# Chlorine-doped crystals and their calculated substitution energy and change in volume per atom

The table below lists the substitution energy and change in volume per atom of 14 chlorine-doped crystals, calculated with SevenNet-l3i5 in SevenNet.

\begin{tabular}{lrrrr}
\hline
crystal & crystal structure & defect & substitution energy (eV) & change in volume (\%) \\
\hline
BP & wurtzite & Cl-doped, cell of 72 atoms & 2.48 & -0.034 \\
MgZnO2 & R-3m & Cl-doped, +2.4\% biaxial strain in the (0001) plane, cell of 28 atoms & 4.00 & 3.069 \\
TaNbC2 & P-3m1 & Cl-doped, cell of 32 atoms & 1.16 & 2.061 \\
Sr2ZrHfO6 & I4/m & Cl-doped, cell of 40 atoms & 3.94 & 2.748 \\
ZrHfN2 & P4/nmm & Cl-doped, cell of 32 atoms & 3.24 & 2.686 \\
K2TaSbO6 & Fm-3m & Cl-doped, cell of 40 atoms & 3.90 & 3.567 \\
LiGaS2 & P-3m1 & Cl-doped, cell of 36 atoms & -0.91 & 1.374 \\
LaTe & rock salt & Cl-doped, cell of 32 atoms & 0.11 & -1.587 \\
Te & P3\_121 & Cl-doped, cell of 27 atoms & -0.58 & 1.082 \\
Zr2InC & P6\_3/mmc & Cl-doped, cell of 32 atoms & 0.20 & 1.288 \\
Zr3CN2 & I4/mmm & Cl-doped, cell of 30 atoms & 2.24 & 2.313 \\
Pb2TeS & R-3m & Cl-doped, cell of 28 atoms & -0.72 & 1.540 \\
SiGeO4 & C2 & Cl-doped, cell of 36 atoms & 3.71 & 2.019 \\
Mg2MnSe3 & Immm & Cl-doped, cell of 36 atoms & -0.43 & 0.352 \\
\hline
\end{tabular}

Among the crystals considered, Cl-doped K2TaSbO6 has the largest change in volume per atom (3.567 %) and Cl-doped LaTe the smallest (-1.587 %). For most of the crystals, a larger change in volume per atom goes together with a higher substitution energy.

An exception is Cl-doped Pb2TeS: its change in volume per atom (1.540 %) is larger than that of Cl-doped BP (-0.034 %), yet its substitution energy (-0.72 eV) is lower than that of Cl-doped BP (2.48 eV). Those 4 crystals that contain oxygen show a mean change in volume per atom of 2.851 %, whereas the others show 1.107 %.

Only neutral defects are treated, and their energies are referenced to the pure elements, with which atoms are exchanged.